For 10 crystals of space group C2 that contain nitrogen, the formation energy, band gap and volume per atom have been calculated with PBE, using Quantum ESPRESSO. The results are collected in the table below.

| crystal | formation energy (eV/atom) | band gap (eV) | volume per atom (Å³) |
|---|---|---|---|
| Au4Br3N3 | 0.846 | 0.000 | 21.37 |
| Au4Br2N3Cl | 0.847 | 0.000 | 20.80 |
| Au4BrN3Cl2 | 0.812 | 0.167 | 20.02 |
| Zr6Hf2C3N5 | -1.505 | 0.000 | 12.37 |
| Zr2HfCN2 | -1.535 | 0.000 | 12.30 |
| TiMoN | -0.838 | 0.000 | 12.17 |
| Sc3GaIn2N6 | -0.800 | 1.822 | 11.77 |
| AlInN2O8 | -0.717 | 3.178 | 11.68 |
| AlGaN2O8 | -0.753 | 4.245 | 11.07 |
| LiScN2O7 | -0.934 | 2.052 | 10.25 |

Taking separately the 3 crystals that contain oxygen, one obtains a mean band gap of 3.158 eV. The other crystals give a mean of 0.284 eV. In general, the larger the volume per atom, the smaller the band gap, with some exceptions. Au4BrN3Cl2 and TiMoN form an exception: the larger volume per atom belongs to Au4BrN3Cl2 (20.02 Å³, compared with 12.17 Å³), whereas its band gap (0.167 eV) is larger than that of TiMoN (0.000 eV). With PBE, calculated volumes tend to be slightly larger than measured values. The densities are correspondingly slightly too low. It remains outside the scope of such calculations to show whether all these crystals can be made, and some are known only on paper.